### Calculated work function and density of states near the Fermi level for films with (11-20) faces

For 6 films with (11-20) faces, the work function and density of states near the Fermi level were calculated with LDA using PySCF, and the results are collected below. The crystal structures were relaxed with PBE before these calculations.

| crystal | crystal structure | film | work function (eV) | DOS within 0.2 eV of the Fermi level (states/eV per atom) |
|---|---|---|---|---|
| CdSnTe2(11-20) | R-3m | 6.7 Å | 4.869 | 0.371 |
| PdPtBiSb(11-20) | P3m1 | 4.3 Å | 4.052 | 0.509 |
| SnC(11-20) | P3m1 | 5.4 Å | 4.602 | 0.454 |
| Ta5W2N7(11-20) | – | 10 Å, W at the surface | 5.173 | 0.394 |
| TaN(11-20) | – | 10 Å, Ta at the surface | 4.937 | 0.434 |
| NbN(11-20) | WC type | 8.9 Å | 4.419 | 0.547 |

As a rule, the density of states near the Fermi level goes down as the work function goes up, though not in every case. Ta5W2N7(11-20) and CdSnTe2(11-20) go against this: Ta5W2N7(11-20) has a work function of 5.173 eV and CdSnTe2(11-20) one of 4.869 eV, but the density of states near the Fermi level is 0.394 states/eV per atom for Ta5W2N7(11-20) and 0.371 states/eV per atom for CdSnTe2(11-20), so that of Ta5W2N7(11-20) is higher.